## Formation energy, minimum direct gap and mean nearest-neighbour distance of crystals of space group I-4 that contain nitrogen

Formation energy, minimum direct gap and mean nearest-neighbour distance, calculated with r2SCAN in VASP, for 17 crystals of space group I-4 that contain nitrogen. Values are below.

```
crystal	formation energy (eV/atom)	minimum direct gap (eV)	mean nearest-neighbour distance (Å)
HfSi5N8	-1.2140	4.0	1.7537
YScGa2N4	-1.1385	3.2	2.0267
YAlGa2N4	-1.0678	3.0	1.9697
ScZn2PN4	-0.9175	3.6	1.8080
ScAlIn2N4	-0.9146	2.3	1.9950
Zn2AlPN4	-0.9047	4.0	1.7770
YAlIn2N4	-0.8500	2.0	2.0202
Al4As2PN	-0.7753	1.3	2.1254
YGa2InN4	-0.7311	1.9	2.0280
Zn2GaPN4	-0.6388	3.4	1.7849
AlGaIn2N4	-0.6223	1.4	1.9702
AlIn2BN4	-0.6118	1.9	1.7896
Zn2InPN4	-0.4618	2.3	1.8161
Ga4As2PN	-0.4055	0.8	2.1601
GaIn4N5	-0.2100	0.2	2.0599
HfSn5N8	-0.1283	0.8	2.0469
AlIn2AsN4	-0.1110	0.8	2.0023
```

Where the formation energy is higher, the minimum direct gap is mostly smaller. Zn2InPN4 is an exception with respect to Al4As2PN. Its formation energy is higher (-0.4618 eV/atom against -0.7753 eV/atom), but its minimum direct gap is larger (2.3 eV against 1.3 eV). Zn2AlPN4 also goes against the trend when compared with YScGa2N4. Its formation energy is higher (-0.9047 eV/atom vs. -1.1385 eV/atom). Yet its minimum direct gap is larger (4.0 eV vs. 3.2 eV). ScAlIn2N4 and Zn2AlPN4 barely differ in formation energy (-0.9146 eV/atom, -0.9047 eV/atom). In minimum direct gap they are well apart (2.3 eV, 4.0 eV). Series with one element swapped down its group: Zn2AlPN4 4.0 eV, Zn2GaPN4 3.4 eV, Zn2InPN4 2.3 eV. Each step lowers minimum direct gap.